# Values of volume per atom and formation energy for crystals that contain titanium

Below are 20 crystals that contain titanium with their volume per atom and formation energy. All values were calculated with PBEsol using GPAW.

```
crystal,structure,volume per atom (Å³),formation energy (eV/atom)
Ti2Co,antifluorite,15.610,-0.0444
TiCo,R-3m,13.037,-0.0864
TiVGe2,P4/mmm,16.029,-0.2225
TiTaCo6,P-6m2,11.371,-0.2594
TiCo6SiGe5,P6mm,12.372,-0.3984
TiCrC2,R-3m,8.970,-0.4256
TiV3Rh12,Im-3m,13.463,-0.4602
LuTiRu2,Heusler,15.840,-0.4831
HfTiCu2Ge2,Cmmm,15.034,-0.5265
TiAlMoC,P-6m2,13.224,-0.5501
TiPtSiGe,Pm,15.703,-0.5893
Ti3NbSi8,Pmm2,14.129,-0.6240
Ti3Ta3Al2C4,P-3m1,12.761,-0.7720
HfTi2Nb3C6,C2/m,10.870,-0.8052
Ti5MoC6,C2/m,9.912,-0.8057
HfTiSe4,P-4m2,21.805,-0.9003
Ti5TaC6,C2/m,10.117,-0.9074
TiTeO,P3m1,18.508,-1.7262
BaSrTiSnO6,Pmm2,13.039,-2.7512
CaTi2PbO6,P4mm,12.065,-2.7667
```

The largest volume per atom in the table belongs to HfTiSe4, at 21.805 Å³, and the smallest volume per atom belongs to TiCrC2, at 8.970 Å³. For this set, the volume per atom and the formation energy look largely unrelated. The 6 crystals that contain carbon have a mean volume per atom of 10.976 Å³, the others one of 14.857 Å³. Although the volume per atom of TiAlMoC (13.224 Å³) is close to that of BaSrTiSnO6 (13.039 Å³), the formation energy is quite different: -0.5501 eV/atom for TiAlMoC and -2.7512 eV/atom for BaSrTiSnO6.